# Crystals of two elements compared by maximum atomic spin moments

For 12 crystals of two elements we tabulate the maximum atomic spin moments. These are computed results, obtained with LDA using GPAW 26.7.0. The crystal structures had been relaxed beforehand with a different method, PBEsol. The mean atomic mass is simply read off from the formula of each crystal, not obtained from the calculations.

```
crystal   structure  mean atomic mass (u)  max. spin moment of an atom (μB)
MnTe           R-3m                  91.3                             3.802
FePd           R-3m                  81.1                             2.774
Fe2Pt         P-3m1                 102.3                             2.638
VTe            Cmcm                  89.3                             1.707
Co3Rh         P-6m2                  69.9                             1.631
AlCo4          R-3m                  52.5                             1.581
CoCu        WC type                  61.2                             1.442
Co6Ir           R-3                  78.0                             1.356
Mn3Al    Cu3Au type                  47.9                             1.331
MnS2           Pa-3                  39.7                             1.045
MnGa4         Im-3m                  66.8                             0.831
FeB2         P6/mmm                  25.8                             0.509
```

Of the crystals listed, MnTe has the largest maximum atomic spin moment (3.802 μB) and FeB2 the smallest (0.509 μB). The maximum atomic spin moment and the mean atomic mass tend to rise together: a larger maximum atomic spin moment mostly goes with a higher mean atomic mass. One case running against this is AlCo4, whose maximum atomic spin moment (1.581 μB) exceeds that of Co6Ir (1.356 μB) while its mean atomic mass (52.5 u) is lower than that of Co6Ir (78.0 u).